Calculated layer spacing, density of states near the Fermi level, mean nearest-neighbour distance and energy above the bulk for sheets that contain vanadium

Listed below are 17 sheets that contain vanadium with their layer spacing, density of states near the Fermi level, mean nearest-neighbour distance and energy above the bulk. All values were calculated with PBE+D3(BJ) in VASP 6.6.1.

| crystal | form | layer spacing (Å) | DOS within 0.2 eV of the Fermi level (states/eV per atom) | mean nearest-neighbour distance (Å) | energy above the bulk (J/m²) |
|---|---|---|---|---|---|
| V2CO2 | 2 layers | 6.316 | 0.77 | 1.818 | 0.5 |
| NbVAs2Br2 | 2 layers | 6.327 | 0.69 | 2.533 | 0.6 |
| VTe2 | 3 layers | 6.468 | 0.67 | 2.676 | 0.7 |
| VCrS4 | 2 layers | 5.610 | 0.55 | 2.318 | 0.6 |
| TiVTe2Se2 | 2 layers | 6.259 | 0.54 | 2.572 | 0.6 |
| TaVTe4 | 2 layers | 6.574 | 0.53 | 2.723 | 0.6 |
| TiVMo2Te8 | 2 layers | 13.016 | 0.52 | 2.713 | 0.7 |
| ZrVTe2Se2 | 2 layers | 6.290 | 0.51 | 2.623 | 0.6 |
| V2Mo2Te5Se3 | 2 layers | 12.701 | 0.50 | 2.617 | 0.7 |
| VInSe4 | 2 layers | 5.755 | 0.50 | 2.511 | 0.6 |
| VGeBC | 2 layers | 7.367 | 0.49 | 1.955 | 0.7 |
| HfVTe2Se2 | 2 layers | 6.332 | 0.48 | 2.620 | 0.6 |
| VSnSe3S | 2 layers | 5.747 | 0.47 | 2.470 | 0.5 |
| VSbSe4 | 2 layers | 5.688 | 0.47 | 2.515 | 0.5 |
| VSnSeS3 | 2 layers | 5.651 | 0.46 | 2.424 | 0.4 |
| VMn3O8 | 2 layers | 4.598 | 0.29 | 1.919 | 0.3 |
| VSn2Se5S | 2 layers | 5.736 | 0.29 | 2.499 | 0.4 |

The largest layer spacing in the table is found for TiVMo2Te8 (13.016 Å), and the smallest for VMn3O8 (4.598 Å). A tendency can be seen for the layer spacing to be larger where the energy above the bulk is higher. Against this tendency, VCrS4 has a higher energy above the bulk than V2CO2 (0.6 J/m² against 0.5 J/m²) and still a smaller layer spacing (5.610 Å against 6.316 Å). The 7 crystals that contain tellurium have a mean layer spacing of 8.234 Å, and the others one of 5.880 Å.